Listed below are 11 crystals of space group C2 together with their band gaps, as calculated with rSCAN using VASP. The crystal structures used in these calculations had previously been relaxed with PBEsol. The column with the mean atomic mass is derived from the formula and not from any calculation.

```
crystal	band gap (eV)	mean atomic mass (u)
Si2GeO6	5.4	25
ZrSi2O6	5.8	27
YSc2Al3N6	1.3	29
Nb2VCN2	0.0	46
CoCu	0.0	61
Ga2Ag2SeS3	1.3	66
TaNb2CN2	0.0	68
CaMgZn2Sn2Se8	1.7	76
Ga2Ag2Se3S	1.0	78
In5As3P2	0.5	86
MgZn4CdTe6	1.8	97
```

No clear trend connects the mean atomic mass with the band gap among these crystals.